Density and mean nearest-neighbour distance in a set of crystals that contain molybdenum

The table covers 16 crystals that contain molybdenum. Its columns give the density and mean nearest-neighbour distance, computed with PBE in VASP.

```
crystal     structure  density (g/cm³)  mean nearest-neighbour distance (Å)
TaCo3Ir3Mo         Pm             15.9                               2.6004
K2ZrMoO6       P4/mmm              4.4                               2.1536
Ti2WMoC4         C2/m              8.6                               2.1658
Rh3Mo        P6_3/mmc             11.8                               2.6983
WMoN2              Cm             12.5                               2.1644
WMo3N4          P-6m2             10.8                               2.1614
WMoC         P2_12_12             12.8                               2.1065
CoNiMoSi6        Imm2              5.0                               2.3475
CrMo5Si2        P-4m2              8.5                               2.4793
TaWMo2CN3        P3m1             12.1                               2.1730
NbCoRuMo         Pmmm             10.0                               2.7004
CaMo6S8           R-3              5.2                               2.4431
RuMoSiGe         Pmm2              8.8                               2.5788
TiNb2MoN4        P3m1              7.7                               2.1851
TaW2MoSi8        P2/m              8.6                               2.6308
W4MoN5             Cm             14.5                               2.1777
```

Knowing the mean nearest-neighbour distance of a crystal here does not help to guess its density. K2ZrMoO6 has a mean nearest-neighbour distance of 2.1536 Å, and WMo3N4 one of 2.1614 Å. That is nearly the same. Yet the density is 4.4 g/cm³ for K2ZrMoO6 and 10.8 g/cm³ for WMo3N4. The highest density belongs to TaCo3Ir3Mo, with 15.9 g/cm³. The lowest density belongs to K2ZrMoO6, with 4.4 g/cm³.